Computed volume per atom and static permittivity for crystals that contain scandium

For 11 crystals that contain scandium I computed the volume per atom and static permittivity with r2SCAN+D3(BJ). The calculations were carried out in the unnamed code, and the table summarizes the results.

```
crystal     structure  volume per atom (Å³)  static relative permittivity
Sc3Ga2InN6         R3                 13.33                         12.41
Sc2InN3         P-3m1                 11.66                         39.33
YScV2O8           I-4                 11.00                         20.07
ScVO4          I4_1/a                 10.31                         21.23
LaScBr4Cl2         Pm                 29.28                          9.58
Sc3GaIn2N6         R3                 13.99                         12.51
ScAlO3            R3c                  9.65                         14.61
ScBr2Cl            Pm                 30.18                          6.74
ScNbO4           P2/c                 11.53                         24.67
ScAlGa4N6          Cm                 11.58                         10.20
CuScO2           R-3m                 12.57                         12.24
```

I observe a general tendency for the volume per atom to be smaller in crystals whose static permittivity is higher, with some exceptions. This does not hold for Sc2InN3 and ScAlO3. Although Sc2InN3 has the higher static permittivity (39.33 against 14.61), its volume per atom (11.66 Å³) is larger than that of ScAlO3 (9.65 Å³). I find a mean volume per atom of 11.01 Å³ for the 5 crystals that contain oxygen, and of 18.34 Å³ for the rest.